## Tabulated formation energy, mean nearest-neighbour distance and Fermi velocity for crystals of space group I4/mmm

The formation energy, mean nearest-neighbour distance and Fermi velocity of 12 crystals of space group I4/mmm were calculated with PBE by means of SIESTA. The values are reported in the table below.

```
crystal  formation energy (eV/atom)  mean nearest-neighbour distance (Å)  mean Fermi velocity (×10⁵ m/s)
TiH2                        -0.5700                               1.9151                           2.276
NbSi2                       -0.4678                               2.6971                           6.796
CsN2                        -0.3760                               1.8248                           3.168
TiAl2Ni                     -0.3244                               2.6443                           2.206
Ta2CuRu                     -0.0601                               2.7774                           4.512
Nb2CuRu                     -0.0392                               2.7771                           4.270
LiCu3                       -0.0280                               2.5612                           9.101
NiCu2                        0.0298                               2.5209                           4.385
Co2NiCu                      0.1151                               2.4575                           2.654
Re3Mo                        0.1247                               2.7818                           6.844
Zn3Ge                        0.1266                               2.8159                          13.154
Al3Sn                        0.1759                               3.0005                          13.217
```

As a rule, though not without exceptions, the crystals with the larger mean nearest-neighbour distances are also those with the higher Fermi velocities. The tendency does not hold for TiAl2Ni and CsN2. Here TiAl2Ni has the larger mean nearest-neighbour distance (2.6443 Å, against 1.8248 Å for CsN2), but its Fermi velocity, 2.206 ×10⁵ m/s, is lower than the 3.168 ×10⁵ m/s found for CsN2. The values of the Fermi velocity extend from 2.206 ×10⁵ m/s, obtained for TiAl2Ni, up to 13.217 ×10⁵ m/s, obtained for Al3Sn. The crystals LiCu3 and NiCu2 have nearly the same mean nearest-neighbour distance (2.5612 Å and 2.5209 Å), yet their Fermi velocities differ clearly (9.101 ×10⁵ m/s and 4.385 ×10⁵ m/s).